# Overview of the calculated distance to the site's neighbours and change in volume per atom of point defects in crystals that contain copper

Calculations with r2SCAN+D3(BJ), carried out in the unnamed code, provided the distance to the site's neighbours and change in volume per atom of the 8 point defects in crystals that contain copper given in the table.

| crystal | crystal structure | defect | mean distance to neighbours (Å) | change in volume (%) |
|---|---|---|---|---|
| Y3ScCu4 | Im-3m | Ca-doped, cell of 32 atoms | 3.120 | 1.42 |
| CuAuSn2 | P312 | 11.1% Ag | 2.847 | 1.07 |
| Cu2HgSnTe4 | I-42m | Li-doped, cell of 40 atoms | 2.710 | -1.24 |
| In3CuP2Te2 | P-4m2 | S-doped, cell of 32 atoms | 2.641 | 0.98 |
| Al4Cu15 | P4/mmm | 12.5% Zn | 2.553 | -0.17 |
| SrCuAs | P6_3/mmc | 4.17% Sn | 2.544 | 0.86 |
| YCuO2 | R-3m | Ti-doped, cell of 28 atoms | 2.084 | -3.71 |
| Cu4O3 | I4_1/amd | 16.7% N | 1.865 | -0.91 |

The changes in volume per atom and distances to the site's neighbours in the table are broadly correlated: crystals with a larger change in volume per atom mostly show a larger distance to the site's neighbours. This trend is not followed by SrCuAs with 4.17% Sn and Li-doped Cu2HgSnTe4. For SrCuAs with 4.17% Sn, the change in volume per atom is 0.86 % and the distance to the site's neighbours is 2.544 Å, while for Li-doped Cu2HgSnTe4 they are -1.24 % and 2.710 Å. Thus the change in volume per atom of SrCuAs with 4.17% Sn is larger, but its distance to the site's neighbours is smaller.